# Formation energy, density, mean nearest-neighbour distance and lattice parameter c of crystals of space group Immm that contain carbon

Here we give the formation energy, density, mean nearest-neighbour distance and lattice parameter c for 7 crystals of space group Immm that contain carbon. These are calculated values, obtained with PBEsol in SIESTA.

| crystal | formation energy (eV/atom) | density (g/cm³) | mean nearest-neighbour distance (Å) | c (Å) |
|---|---|---|---|---|
| Zr2HfCN2 | -1.836 | 9.2 | 2.2690 | 9.74 |
| Hf3CN2 | -1.849 | 13.6 | 2.2616 | 9.65 |
| Zr2VCN2 | -1.476 | 6.8 | 2.2037 | 9.48 |
| Zr2NbCN2 | -1.610 | 7.5 | 2.2503 | 9.66 |
| Ti3CN2 | -1.812 | 5.3 | 2.1150 | 9.02 |
| TaNb2C3 | -0.698 | 10.1 | 2.2201 | 9.46 |
| Cr3CN2 | -0.472 | 6.5 | 1.9970 | 8.65 |

The lattice parameter c ranges from 8.65 Å for Cr3CN2 to 9.74 Å for Zr2HfCN2. Sorting the table by mean nearest-neighbour distance shows the lattice parameter c mostly increasing along with it. Compare Hf3CN2 and Zr2NbCN2. The mean nearest-neighbour distance of Hf3CN2 (2.2616 Å) is larger than that of Zr2NbCN2 (2.2503 Å), but the lattice parameter c of Hf3CN2 (9.65 Å) is smaller than that of Zr2NbCN2 (9.66 Å). If we split the table into crystals that contain zirconium and those that do not, the 3 in the first group have a mean lattice parameter c of 9.63 Å and the rest a mean of 9.20 Å.